### Calculated mean nearest-neighbour distance, effective electron mass and band gap for crystals that contain yttrium

For 13 crystals that contain yttrium, the table gives the mean nearest-neighbour distance, effective electron mass and band gap calculated with optB88-vdW in SIESTA.

```
crystal	mean nearest-neighbour distance (Å)	electron mass (mₑ)	band gap (eV)
YAlO3 (R32)	2.030	0.477	4.07
YScAl2O6 (P-3m1)	1.943	0.434	3.93
LaY2ScO6 (Cm)	2.210	1.095	3.71
LaYAl2O6 (P-3m1)	1.968	0.409	3.43
YAlO3 (cubic perovskite)	2.013	0.469	2.86
YAlN2 (P3m1)	2.022	0.304	2.02
Y3AlN4 (Cm)	2.103	0.314	1.82
YScIn2N4 (Cm)	2.315	0.133	0.95
Y2SnPbO6 (R32)	2.137	8.486	0.90
YGaIn2N4 (Pm)	2.104	0.115	0.61
Y6ScInN8 (P2/m)	2.397	0.241	0.53
CsRbY2Cd2N4 (P222)	2.505	0.294	0.34
RbYCdN2 (P222)	2.494	0.311	0.30
```

Of all entries, CsRbY2Cd2N4 has the largest mean nearest-neighbour distance, at 2.505 Å, and YScAl2O6 the smallest, at 1.943 Å. In most cases, the crystals whose mean nearest-neighbour distance is larger have a smaller band gap. One exception is YAlO3 (R32): its mean nearest-neighbour distance is larger than that of LaYAl2O6 (2.030 Å against 1.968 Å), yet its band gap is larger (4.07 eV against 3.43 eV). Similarly, the mean nearest-neighbour distance of LaY2ScO6 (2.210 Å) is larger than that of YAlN2 (2.022 Å), and yet the band gap of LaY2ScO6, 3.71 eV, is larger than the 2.02 eV of YAlN2. A similar mean nearest-neighbour distance does not imply a similar band gap: YAlO3 (R32) and YAlN2 have 2.030 Å and 2.022 Å, but 4.07 eV and 2.02 eV.